We ran r2SCAN calculations in GPAW on 7 crystals with the fluorite structure, and the table shows the resulting density, mean nearest-neighbour distance and density of states near the Fermi level. Unlike the other columns, the mean atomic mass comes straight from the formula rather than from the calculations.

| crystal | density (g/cm³) | mean atomic mass (u) | mean nearest-neighbour distance (Å) | DOS within 0.2 eV of the Fermi level (states/eV per atom) |
|---|---|---|---|---|
| MgH2 | 1.657 | 8.77 | 2.05 | 0.056 |
| ScH2 | 2.887 | 15.66 | 2.06 | 0.223 |
| NbAl2 | 4.024 | 48.96 | 2.70 | 0.984 |
| YH2 | 4.308 | 30.31 | 2.25 | 0.215 |
| MoSi2 | 5.081 | 50.71 | 2.53 | 0.837 |
| LaH2 | 5.146 | 46.98 | 2.45 | 0.301 |
| ZrBr2 | 5.480 | 83.68 | 2.91 | 2.220 |

The mean nearest-neighbour distance ranges from 2.05 Å for MgH2 up to 2.91 Å for ZrBr2. The mean nearest-neighbour distance and the mean atomic mass broadly move together here, with a larger mean nearest-neighbour distance typically paired with a higher mean atomic mass. The tendency does not hold for NbAl2 and MoSi2. Although the mean nearest-neighbour distance of NbAl2 is larger (2.70 Å against 2.53 Å), its mean atomic mass is lower than that of MoSi2 (48.96 u against 50.71 u). The series ScH2 2.06 Å, YH2 2.25 Å, LaH2 2.45 Å replaces one element by the next heavier one in its group, and the mean nearest-neighbour distance increases each time.